**Minimum direct gaps of crystals of three elements**

We calculated the minimum direct gaps of 13 crystals of three elements at the LDA level with Elk. The values are listed in the table below. The crystal structures had previously been relaxed with PBEsol. Unlike the other columns, the mean atomic mass is obtained from the formula alone and not from the calculations.

```
crystal                    minimum direct gap (eV)  mean atomic mass (u)
NaScO2 (R-3m)                                  4.6                  25.0
ScAlN2 (R-3m)                                  2.5                  25.0
TiMnO3 (R-3)                                   1.1                  30.2
Mg2SeS (P4/mmm)                                2.1                  39.9
BaLiF3 (cubic perovskite)                      6.6                  40.3
RbNbO3 (Amm2)                                  2.9                  45.3
Y2SeO2 (P-3m1)                                 2.3                  57.8
CsGeCl3 (R3m)                                  1.2                  62.4
Rb2Sn2O3 (R-3m)                                1.0                  65.2
Sr4As2O (I4/mmm)                               1.1                  73.8
TaNbN2 (Imm2)                                  0.6                  75.5
KSnAs (P6_3mc)                                 0.4                  77.6
Zn2TeSe (P3m1)                                 0.4                  84.3
```

The minimum direct gap and the mean atomic mass are inversely correlated in this set: a larger minimum direct gap is mostly accompanied by a lower mean atomic mass. Y2SeO2 and TiMnO3 provide a counterexample. The minimum direct gap of Y2SeO2 is larger (2.3 eV against 1.1 eV), but the mean atomic mass of Y2SeO2 is higher (57.8 u against 30.2 u).